## Computed density of states near the Fermi level and substitution energy of point defects in crystals that contain germanium

We compute the density of states near the Fermi level and substitution energy of 14 point defects in crystals that contain germanium with PBE, using VASP 6.6.1, and collect the results in the table.

| crystal | crystal structure | defect | DOS within 0.4 eV of the Fermi level (states/eV per atom) | substitution energy (eV) |
|---|---|---|---|---|
| W2MoSi4Ge2 | Cm | Al-doped, cell of 27 atoms | 0.192 | −0.63 |
| WMoSi2Ge2 | P4mm | V-doped, cell of 24 atoms | 0.243 | −0.51 |
| Pt2SiGe | Pmc2_1 | Zn-doped, cell of 32 atoms | 0.257 | −0.24 |
| Ca2ZnGe3H2 | Pm | Sr-doped, cell of 32 atoms | 0.065 | −0.12 |
| SiGe2C | P3m1 | Ga-doped, cell of 36 atoms | 0.165 | −0.01 |
| Ti2SiGe | Pmmm | Al-doped, −1.2% biaxial strain in the (100) plane, cell of 32 atoms | 0.671 | 0.08 |
| NiGe | Pnma | As-doped, cell of 32 atoms | 0.365 | 0.08 |
| Pd4Si3Ge | R3 | As-doped, cell of 32 atoms | 0.372 | 0.34 |
| NaAlGe | P4/nmm | Bi-doped, cell of 24 atoms | 0.177 | 0.44 |
| Zr4Co7Ge6 | Im-3m | Ti-doped, cell of 34 atoms | 0.566 | 0.53 |
| SiGe2Pb | R3m | P-doped, cell of 28 atoms | 0.244 | 0.55 |
| CaBe2Ge2 | P4/nmm | Pb-doped, cell of 30 atoms | 0.154 | 1.41 |
| SiGe2Sn3 | P3m1 | N-doped, cell of 24 atoms | 0.198 | 1.46 |
| TaSiGe | P3_212 | Sn-doped, cell of 27 atoms | 0.355 | 4.30 |

Sn-doped TaSiGe shows the highest substitution energy in the table (4.30 eV), while Al-doped W2MoSi4Ge2 shows the lowest (−0.63 eV). Sorting by the density of states near the Fermi level leaves the substitution energy without any clear pattern.

All defects here carry no charge. Their energies assume that atoms are exchanged with the pure elements.